### Density of states near the Fermi level, maximum shift of a host atom and outward shift of the neighbours in a set of point defects in crystals that contain platinum

The following table gives the density of states near the Fermi level, maximum shift of a host atom and outward shift of the neighbours for 9 point defects in crystals that contain platinum. The values are results of PBEsol calculations run in the unnamed code.

| crystal | crystal structure | defect | DOS within 0.4 eV of the Fermi level (states/eV per atom) | max. shift of a host atom (Å) | mean outward shift of neighbours (Å) |
|---|---|---|---|---|---|
| AuPt7 | Fm-3m | Au vacancy, cell of 31 atoms | 1.25 | 0.08 | -0.08 |
| MnPt8 | I4/mmm | Pt vacancy (next to 1 Mn and 11 Pt), cell of 26 atoms | 1.17 | 0.06 | -0.05 |
| Ti2Al2Cu2PtIr | P-4m2 | Cu vacancy (site 1 of 2), cell of 31 atoms | 0.58 | 0.12 | -0.07 |
| Al4CuPt | R-3m | Pt-on-Al antisite (10-fold site), cell of 24 atoms | 0.36 | 0.13 | -0.03 |
| NiPtSi2 | Pm | Ni vacancy (site 2 of 3), cell of 23 atoms | 0.31 | 0.09 | -0.05 |
| Ni3PtSi4 | Pm | Pt-on-Ni antisite (site 3 of 3), cell of 32 atoms | 0.27 | 0.11 | 0.07 |
| HfPtTe2Se2 | – | Te-on-Se antisite (next to 1 Hf and 2 Pt), sheet, cell of 36 atoms | 0.26 | 0.13 | 0.05 |
| Pt2SiGe | Pm | Si-on-Ge antisite (site 2 of 4), cell of 32 atoms | 0.26 | 0.10 | -0.05 |
| Pd2PtIrSi4 | Pm | Ir vacancy, cell of 31 atoms | 0.22 | 0.18 | -0.07 |

The density of states near the Fermi level and the maximum shift of a host atom show a broad tendency to run in opposite directions. Crystals with a higher density of states near the Fermi level mostly have a smaller maximum shift of a host atom. A counterexample is provided by the Pt-on-Al antisite in Al4CuPt and the Si-on-Ge antisite in Pt2SiGe. The former has the higher density of states near the Fermi level, 0.36 states/eV per atom as opposed to 0.26 states/eV per atom, but the larger maximum shift of a host atom, 0.13 Å as opposed to 0.10 Å. Of all crystals listed, the Ir vacancy in Pd2PtIrSi4 shows the largest maximum shift of a host atom (0.18 Å). At the other end of the range stands the Pt vacancy in MnPt8, with 0.06 Å.